Density of states near the Fermi level and Fermi velocity of crystals that contain carbon

The table gives calculated density of states near the Fermi level and Fermi velocity for 14 crystals that contain carbon. The calculations were done in Quantum ESPRESSO 7.5 at the rev-vdW-DF2 level. The mean atomic mass in the table is not a calculated result, since it follows directly from the formula.

```json
[
  {"crystal": "GePbTeC", "structure": "R3m", "DOS within 0.2 eV of the Fermi level (states/eV per atom)": 0.242, "mean Fermi velocity (×10⁵ m/s)": 12.36, "mean atomic mass (u)": 104.86},
  {"crystal": "YC2", "structure": "I4/mmm", "DOS within 0.2 eV of the Fermi level (states/eV per atom)": 0.254, "mean Fermi velocity (×10⁵ m/s)": 9.32, "mean atomic mass (u)": 37.64},
  {"crystal": "NbC", "structure": "rock salt", "DOS within 0.2 eV of the Fermi level (states/eV per atom)": 0.370, "mean Fermi velocity (×10⁵ m/s)": 8.02, "mean atomic mass (u)": 52.46},
  {"crystal": "GePbSeC", "structure": "P3m1", "DOS within 0.2 eV of the Fermi level (states/eV per atom)": 0.361, "mean Fermi velocity (×10⁵ m/s)": 7.78, "mean atomic mass (u)": 92.70},
  {"crystal": "LaC2", "structure": "I4/mmm", "DOS within 0.2 eV of the Fermi level (states/eV per atom)": 0.328, "mean Fermi velocity (×10⁵ m/s)": 7.50, "mean atomic mass (u)": 54.31},
  {"crystal": "SiGe2C", "structure": "R3m", "DOS within 0.2 eV of the Fermi level (states/eV per atom)": 0.297, "mean Fermi velocity (×10⁵ m/s)": 7.27, "mean atomic mass (u)": 46.34},
  {"crystal": "SnC", "structure": "rock salt", "DOS within 0.2 eV of the Fermi level (states/eV per atom)": 0.439, "mean Fermi velocity (×10⁵ m/s)": 6.94, "mean atomic mass (u)": 65.36},
  {"crystal": "SiSnC2", "structure": "Pmm2", "DOS within 0.2 eV of the Fermi level (states/eV per atom)": 0.340, "mean Fermi velocity (×10⁵ m/s)": 6.47, "mean atomic mass (u)": 42.70},
  {"crystal": "GePbC2", "structure": "P3m1", "DOS within 0.2 eV of the Fermi level (states/eV per atom)": 0.272, "mean Fermi velocity (×10⁵ m/s)": 5.32, "mean atomic mass (u)": 75.96},
  {"crystal": "VGeSnC", "structure": "P3m1", "DOS within 0.2 eV of the Fermi level (states/eV per atom)": 0.567, "mean Fermi velocity (×10⁵ m/s)": 5.18, "mean atomic mass (u)": 63.57},
  {"crystal": "TaSiSnC", "structure": "R3m", "DOS within 0.2 eV of the Fermi level (states/eV per atom)": 0.549, "mean Fermi velocity (×10⁵ m/s)": 4.59, "mean atomic mass (u)": 84.94},
  {"crystal": "WC", "structure": "R3m", "DOS within 0.2 eV of the Fermi level (states/eV per atom)": 0.425, "mean Fermi velocity (×10⁵ m/s)": 4.43, "mean atomic mass (u)": 97.93},
  {"crystal": "MoGeSnC", "structure": "R3m", "DOS within 0.2 eV of the Fermi level (states/eV per atom)": 0.891, "mean Fermi velocity (×10⁵ m/s)": 3.81, "mean atomic mass (u)": 74.83},
  {"crystal": "NbC", "structure": "R3m", "DOS within 0.2 eV of the Fermi level (states/eV per atom)": 0.437, "mean Fermi velocity (×10⁵ m/s)": 3.02, "mean atomic mass (u)": 52.46}
]
```

Most of the time, the crystals whose Fermi velocity is higher are the ones whose density of states near the Fermi level is lower. NbC (rock salt) and GePbC2 depart from this pattern. The Fermi velocity is higher for NbC (rock salt) (8.02 ×10⁵ m/s) than for GePbC2 (5.32 ×10⁵ m/s), yet the density of states near the Fermi level of NbC (rock salt), at 0.370 states/eV per atom, is higher than the 0.272 states/eV per atom found for GePbC2. VGeSnC and NbC (R3m) also break the pattern: VGeSnC has the higher Fermi velocity (5.18 ×10⁵ m/s against 3.02 ×10⁵ m/s), yet its density of states near the Fermi level of 0.567 states/eV per atom is higher than the 0.437 states/eV per atom of NbC (R3m).

One limitation is that calculations like this say nothing about whether each crystal can be made. Some are so far only on paper.